### Sheets that contain oxygen: electron affinity, effective electron mass and mean nearest-neighbour distance

This table gives the electron affinity, effective electron mass and mean nearest-neighbour distance of 10 sheets that contain oxygen as calculated with r2SCAN+D3(BJ) in VASP.

```
crystal            form  electron affinity (eV)  electron mass (mₑ)  mean nearest-neighbour distance (Å)
PbO        single layer                     1.9               0.406                               2.2227
Ge3Sb2O9   single layer                     2.0               5.469                               1.7740
AgBiCl2O   single layer                     3.6               0.470                               2.4211
BiClO      single layer                     4.5               0.287                               2.5598
Bi2BrClO2  single layer                     4.6               0.269                               2.5842
CdMoTeO6   single layer                     4.7               1.064                               1.8627
PtO2           2 layers                     5.5               1.080                               2.0342
ZrMo2O8    single layer                     5.5               0.664                               1.7824
Ge2CO2     single layer                     5.6               0.340                               1.8299
SnO2           3 layers                     5.8               0.290                               2.0944
```

Crystals with a larger effective electron mass tend to have a smaller mean nearest-neighbour distance. The effective electron mass of AgBiCl2O is larger than that of Ge2CO2, 0.470 mₑ compared with 0.340 mₑ, and still its mean nearest-neighbour distance is larger: 2.4211 Å for AgBiCl2O, 1.8299 Å for Ge2CO2. No crystal here exceeds Ge3Sb2O9 in effective electron mass, which reaches 5.469 mₑ, and none falls below Bi2BrClO2, which comes to 0.269 mₑ.